The table lists the maximum shift of a host atom and defect formation energy of 8 point defects in crystals that contain lanthanum, as calculated with PET-OMAD-S in UPET.

| crystal | crystal structure | defect | max. shift of a host atom (Å) | defect formation energy (eV) |
|---|---|---|---|---|
| LaRu4P12 | Im-3 | Ru interstitial, cell of 35 atoms | 0.436 | 1.299 |
| LaAlSi | I4_1md | La-on-Al antisite, cell of 30 atoms | 0.286 | 1.006 |
| LaHg2 | P6/mmm | Hg-on-La antisite, cell of 36 atoms | 0.096 | -0.146 |
| La8Pt5Ir | I-4 | Pt-on-La antisite (next to 3 Pt), cell of 28 atoms | 0.815 | 0.610 |
| La3Pt3Bi4 | I-43d | Pt-on-Bi antisite, cell of 40 atoms | 0.231 | 1.024 |
| LaBi | rock salt | Bi interstitial, cell of 33 atoms | 0.305 | 1.234 |
| La4Cu3Bi8 | P-4m2 | Cu vacancy (site 2 of 3), cell of 29 atoms | 0.091 | -0.032 |
| LaRhSi3 | I4mm | Si interstitial, cell of 26 atoms | 1.076 | 2.000 |

In general, the maximum shift of a host atom is larger where the defect formation energy is higher. An exception is found for the Pt-on-Bi antisite in La3Pt3Bi4 and the Pt-on-La antisite in La8Pt5Ir: the defect formation energy of the Pt-on-Bi antisite in La3Pt3Bi4 is higher (1.024 eV against 0.610 eV), yet its maximum shift of a host atom is smaller (0.231 Å against 0.815 Å). For the Si interstitial in LaRhSi3, a maximum shift of a host atom of 1.076 Å is calculated, which is the largest in the table. The smallest maximum shift of a host atom is that of the Cu vacancy in La4Cu3Bi8, 0.091 Å.

In the defect energies, the defects are neutral and the atoms are exchanged with the pure elements.